The band gaps shown here were calculated for 7 crystals of space group Pm that contain oxygen with VASP 6.6.1 at the rSCAN level. Structure relaxation had been done beforehand with PBE. The mean atomic mass is not a calculated result. It follows from the chemical formula.

\begin{tabular}{lrr}
\hline
crystal & band gap (eV) & mean atomic mass (u) \\
\hline
YAl3O6 & 4.0 & 26.6 \\
Nb3S2O2 & 0.0 & 53.5 \\
Ta3S2O2 & 0.0 & 91.3 \\
Ta3Nb3S4O4 & 0.0 & 72.4 \\
Li8Ge2SO7 & 3.3 & 19.2 \\
Al3InO6 & 2.1 & 29.2 \\
Al3BiO6 & 0.4 & 38.6 \\
\hline
\end{tabular}

A larger band gap tends to come with a lower mean atomic mass. Compare YAl3O6 and Li8Ge2SO7. With 4.0 eV, the band gap of YAl3O6 is larger than the 3.3 eV of Li8Ge2SO7, yet its mean atomic mass, 26.6 u, is higher than 19.2 u.